For 8 crystals that contain bromine we calculated the minimum direct gaps with PBE+D3, using Quantum ESPRESSO 7.5, and the results are collected in the following table. The crystal structures had been relaxed with PBE+D3(BJ) before these calculations. We list the mean atomic mass for reference. It is worked out from the formula, not from the calculations.

<table>
<tr><th>crystal</th><th>structure</th><th>minimum direct gap (eV)</th><th>mean atomic mass (u)</th></tr>
<tr><td>AuBr</td><td>I4_1/amd</td><td>1.7</td><td>138</td></tr>
<tr><td>Mg2IBr3</td><td>P3m1</td><td>3.0</td><td>69</td></tr>
<tr><td>Bi2IBr</td><td>Cm</td><td>0.4</td><td>156</td></tr>
<tr><td>Zn2BrCl3</td><td>P3m1</td><td>3.2</td><td>53</td></tr>
<tr><td>CdHgBr4</td><td>P-4m2</td><td>1.7</td><td>105</td></tr>
<tr><td>SbBr3</td><td>C2/m</td><td>2.2</td><td>90</td></tr>
<tr><td>Mg2BrCl3</td><td>P3m1</td><td>4.6</td><td>39</td></tr>
<tr><td>CaHBr</td><td>P4/nmm</td><td>3.9</td><td>40</td></tr>
</table>

Of the crystals in the table, Mg2BrCl3 has the largest minimum direct gap, at 4.6 eV, and Bi2IBr has the smallest minimum direct gap, at 0.4 eV. Crystals with a higher mean atomic mass mostly have a smaller minimum direct gap.